## Results for crystals that contain arsenic: effective electron mass and mean nearest-neighbour distance

This table gives the effective electron mass and mean nearest-neighbour distance of 6 crystals that contain arsenic as calculated with r2SCAN+D3(BJ) in VASP.

```
crystal      structure  electron mass (mₑ)  mean nearest-neighbour distance (Å)
Al3In2As5          R3m                0.09                                2.477
As2SeS2         I4_1md                1.85                                2.307
As2Te3            C2/m                0.14                                2.706
AlAs       zinc blende                0.31                                2.447
As2S3             Pnma                0.36                                2.279
SbAs3Se6        Pmc2_1                0.32                                2.471
```

Of all crystals in the table, As2SeS2 has the largest effective electron mass, at 1.85 mₑ, and Al3In2As5 the smallest, at 0.09 mₑ. The mean nearest-neighbour distance and the effective electron mass move mostly in opposite directions: a larger mean nearest-neighbour distance usually goes with a smaller effective electron mass. Compare As2SeS2 with As2S3: although As2SeS2 has the larger mean nearest-neighbour distance, 2.307 Å as opposed to 2.279 Å, its effective electron mass (1.85 mₑ) is larger than that of As2S3 (0.36 mₑ).